Computed Poisson's ratio, elastic constant C33, Debye temperature and maximum zone-centre phonon frequency without LO shift for crystals of space group P-4

The table that follows reports the Poisson's ratio, elastic constant C33, Debye temperature and maximum zone-centre phonon frequency without LO shift of 7 crystals of space group P-4, each calculated with PET-MAD-S 1.6 in UPET 0.3.1.

| crystal | Poisson's ratio | C33 (GPa) | elastic Debye temperature (K) | max. phonon at Γ, no LO shift (cm⁻¹) |
|---|---|---|---|---|
| Ta3VO10 | 0.170 | 139.24 | 376.29 | 1012.13 |
| AlGa3In4N8 | 0.290 | 222.86 | 498.84 | 694.99 |
| TlCuSeS | 0.349 | 76.10 | 206.24 | 288.97 |
| GaCuSeS | 0.307 | 95.83 | 304.93 | 337.60 |
| Ta3VS10 | 0.217 | 29.70 | 249.12 | 484.55 |
| InCuSeS | 0.343 | 80.46 | 241.83 | 306.46 |
| AlCuSeS | 0.315 | 100.32 | 335.23 | 427.17 |

Crystals with a higher elastic constant C33 tend to have a higher Debye temperature as well. Compare TlCuSeS with Ta3VS10. The elastic constant C33 is higher for TlCuSeS (76.10 GPa against 29.70 GPa), but the Debye temperature of TlCuSeS is lower (206.24 K against 249.12 K). Of the entries, 4 crystals contain selenium, and their mean Debye temperature is 272.06 K, whereas the remaining crystals average 374.75 K. The series AlCuSeS 335.23 K, GaCuSeS 304.93 K, InCuSeS 241.83 K, TlCuSeS 206.24 K differs only in one element, which descends its group, and the Debye temperature falls with each step.